Screening of crystals that contain tin by volume per atom, elastic constant C44 and elastic constant C33

The table below lists the volume per atom, elastic constant C44 and elastic constant C33 of 10 crystals that contain tin, all calculated with PET-MAD-S 1.6 in UPET.

| crystal | structure | volume per atom (Å³) | C44 (GPa) | C33 (GPa) |
|---|---|---|---|---|
| VAlSn2O8 | I-4 | 10.3 | 19.06 | 234 |
| SnPbB12 | P4/mmm | 10.4 | 45.43 | 388 |
| SiSnC2 | I-42d | 13.0 | 180.71 | 280 |
| ZnIrRuSn | P4mm | 15.0 | 90.98 | 314 |
| GeSn3C2 | P3m1 | 19.6 | 40.30 | 195 |
| ZrTiPd2Sn2 | P-4m2 | 20.5 | 60.61 | 180 |
| La2Au2GeSn | P3m1 | 25.4 | 35.34 | 73 |
| Si5Sn3 | P3m1 | 25.4 | 28.82 | 143 |
| CdSnTeS | P4/mmm | 26.6 | 20.97 | 135 |
| SrSn2Sb2 | P-3m1 | 33.7 | 14.95 | 55 |

As a rule, though not without exceptions, a crystal with a higher elastic constant C33 in this table has a smaller volume per atom. Compare ZnIrRuSn with VAlSn2O8: the elastic constant C33 is higher for ZnIrRuSn (314 GPa against 234 GPa), while the volume per atom is larger (15.0 Å³ against 10.3 Å³). Among these crystals, SnPbB12 has the highest elastic constant C33, at 388 GPa, while SrSn2Sb2 has the lowest elastic constant C33, at 55 GPa.